The mean nearest-neighbour distance and energy above the bulk shown here for 10 sheets that contain tellurium are calculated values. MACE was used, with MACE-MPA-0+D3(BJ) as the method.

```
crystal,form,mean nearest-neighbour distance (Å),energy above the bulk (J/m²)
In8Te2Se5S,2 layers,2.6645,0.30
BiSbTe3,2 layers,3.0574,0.50
In6TeSe2S3,single layer,2.6200,0.27
Bi2Te3,3 layers,3.1000,0.48
HfTe5,2 layers,2.8881,0.44
YSiTe3,single layer,2.6000,0.39
CrGeTe3,single layer,2.5974,0.47
Bi2Te2Se,2 layers,3.0535,0.44
WTeSe,4 layers,2.6089,0.69
InTe,3 layers,2.8178,0.29
```

In this table, energy above the bulk and mean nearest-neighbour distance do not appear to be related in any clear way. Among the listed crystals, the mean nearest-neighbour distance is largest for Bi2Te3, at 3.1000 Å, and smallest for CrGeTe3, at 2.5974 Å.